### Calculated work function and density of states near the Fermi level for films with (111) faces

Using Quantum ESPRESSO, the work function and density of states near the Fermi level of the 9 films with (111) faces collected in this table were computed with LDA. Prior to computing the properties, each structure was relaxed with PBEsol.

```json
[
  {"crystal": "In3Pt2Sn(111)", "crystal structure": "–", "film": "15 Å, Sn at the surface", "work function (eV)": 4.6, "DOS within 0.2 eV of the Fermi level (states/eV per atom)": 0.46},
  {"crystal": "NiSi2(111)", "crystal structure": "fluorite", "film": "12.4 Å", "work function (eV)": 4.7, "DOS within 0.2 eV of the Fermi level (states/eV per atom)": 0.32},
  {"crystal": "Ta(111)", "crystal structure": "bcc", "film": "13.3 Å", "work function (eV)": 4.1, "DOS within 0.2 eV of the Fermi level (states/eV per atom)": 1.29},
  {"crystal": "Al2Au(111)", "crystal structure": "antifluorite", "film": "6.9 Å", "work function (eV)": 4.6, "DOS within 0.2 eV of the Fermi level (states/eV per atom)": 0.61},
  {"crystal": "Pd(111)", "crystal structure": "fcc", "film": "4.5 Å", "work function (eV)": 5.7, "DOS within 0.2 eV of the Fermi level (states/eV per atom)": 2.33},
  {"crystal": "Sc9InCd2(111)", "crystal structure": "–", "film": "8 Å, Cd at the surface", "work function (eV)": 4.0, "DOS within 0.2 eV of the Fermi level (states/eV per atom)": 1.72},
  {"crystal": "LaMgPt2(111)", "crystal structure": "–", "film": "9 Å, Pt at the surface", "work function (eV)": 4.3, "DOS within 0.2 eV of the Fermi level (states/eV per atom)": 0.66},
  {"crystal": "Au2Rh3(111)", "crystal structure": "–", "film": "11 Å, Au at the surface", "work function (eV)": 5.6, "DOS within 0.2 eV of the Fermi level (states/eV per atom)": 1.15},
  {"crystal": "In(111)", "crystal structure": "bcc", "film": "6.4 Å", "work function (eV)": 4.2, "DOS within 0.2 eV of the Fermi level (states/eV per atom)": 0.52}
]
```

Comparing the work function with the density of states near the Fermi level across the table reveals no systematic trend. The 3 crystals that contain indium have a mean work function of 4.3 eV, compared with 4.8 eV for the rest. The smallest work function is found for Sc9InCd2(111) (4.0 eV), the largest work function for Pd(111) (5.7 eV).